### Density and mean nearest-neighbour distance of crystals of two elements

The density and mean nearest-neighbour distance tabulated here were calculated for 13 crystals of two elements. The calculations used PBE+D4 and were run in CP2K. Mean atomic masses are included for reference. They are fixed by the composition and do not come from the calculations.

```
crystal              density (g/cm³)  mean atomic mass (u)  mean nearest-neighbour distance (Å)
AgF (rock salt)                6.906                  63.4                                2.480
CdHg2 (I4/mmm)                12.201                 171.2                                2.981
CuAu2 (P6_3/mmc)              16.219                 152.5                                2.623
BiTe (P-3m1)                   8.196                 168.3                                3.111
Rb3As (P6_3/mmc)               3.065                  82.8                                3.571
SbO2 (C2/c)                    6.425                  51.3                                2.051
MgO (rock salt)                3.469                  20.2                                2.129
CdAu (CsCl type)              13.792                 154.7                                2.892
CaAl2 (cubic Laves)            2.494                  31.3                                2.969
Sb2Se3 (C2/m)                  6.023                  96.1                                2.691
MgCl2 (CdI2 type)              2.374                  31.7                                2.536
BiSe3 (P4/mmm)                 7.243                 111.5                                2.779
CaHg5 (F-43m)                 11.243                 173.8                                3.180
```

The highest density in the table belongs to CuAu2 (16.219 g/cm³). The lowest density belongs to MgCl2 (2.374 g/cm³). As a rule, though not without exceptions, the crystals with a higher mean atomic mass are also those with a higher density. An exception is CaHg5 compared with CuAu2: although the mean atomic mass of CaHg5 is higher (173.8 u against 152.5 u), its density is lower (11.243 g/cm³ against 16.219 g/cm³). The lower density of CaHg5 compared with CuAu2, despite its heavier atoms, is explained by its volume per atom: 25.7 Å³, as opposed to 15.6 Å³. In the same way, although the mean atomic mass of Rb3As (82.8 u) is higher than that of SbO2 (51.3 u), the density of Rb3As (3.065 g/cm³) is lower than that of SbO2 (6.425 g/cm³). Although its atoms are heavier, Rb3As is the less dense of the two because they take up more room, 44.9 Å³ per atom against 13.2 Å³ for SbO2.